Summary of volume per atom and bulk modulus across crystals of space group R3

Entries: 15 crystals of space group R3. Columns: volume per atom and bulk modulus, as calculated with MACE-MPA-0 in MACE 0.3.16.

```
crystal	volume per atom (Å³)	bulk modulus (GPa)
Pd4Te7Se	24.47	57.12
Pt4SbAs7	19.07	128.92
Pd4SeS7	17.81	65.84
K2NbBiO6	16.90	58.29
Mg2CdHg3O6	15.92	84.03
La2GaInO6	14.52	123.90
SrCdSn2O6	14.36	115.21
BaSc2SnO6	13.93	124.57
ScRuBi2O6	13.52	96.14
Co3MoGe4	13.34	153.88
Sc3BiO6	13.11	145.53
AlIn3O6	11.90	165.05
Co3RuSi3Ge	11.79	212.24
Sc5Ga3O12	11.22	167.64
ScTi2FeO6	11.10	161.53
```

Where the volume per atom is larger, the bulk modulus is lower in most cases. Pt4SbAs7 and ScRuBi2O6 run against this: Pt4SbAs7 has the larger volume per atom (19.07 Å³ against 13.52 Å³), yet its bulk modulus is higher, 128.92 GPa against 96.14 GPa. The mean volume per atom is 13.65 Å³ among the 10 crystals that contain oxygen and 17.30 Å³ among the rest.